## Elastic constant C44 and Fermi velocity for a set of crystals with the rock-salt structure

The elastic constant C44 and Fermi velocity of 9 crystals with the rock-salt structure are given in the table below. None of these values is measured: each was calculated with PBE in Quantum ESPRESSO.

```
crystal,C44 (GPa),mean Fermi velocity (×10⁵ m/s)
VB,101,4.24
LuS,20,9.08
ScSb,24,6.62
InS,18,7.47
SnC,112,6.59
TiP,57,5.04
GeC,128,6.93
AlAs,21,7.43
InP,28,7.12
```

LuS comes out with the highest Fermi velocity in the table, 9.08 ×10⁵ m/s, whilst VB has the lowest Fermi velocity, 4.24 ×10⁵ m/s. There is a general tendency for the elastic constant C44 to be lower where the Fermi velocity is higher. GeC goes against this. Its Fermi velocity is higher than that of TiP (6.93 ×10⁵ m/s against 5.04 ×10⁵ m/s), yet its elastic constant C44 is higher (128 GPa against 57 GPa). ScSb (Fermi velocity 6.62 ×10⁵ m/s) and SnC (Fermi velocity 6.59 ×10⁵ m/s) are nearly identical in Fermi velocity but not in elastic constant C44, which is 24 GPa and 112 GPa respectively.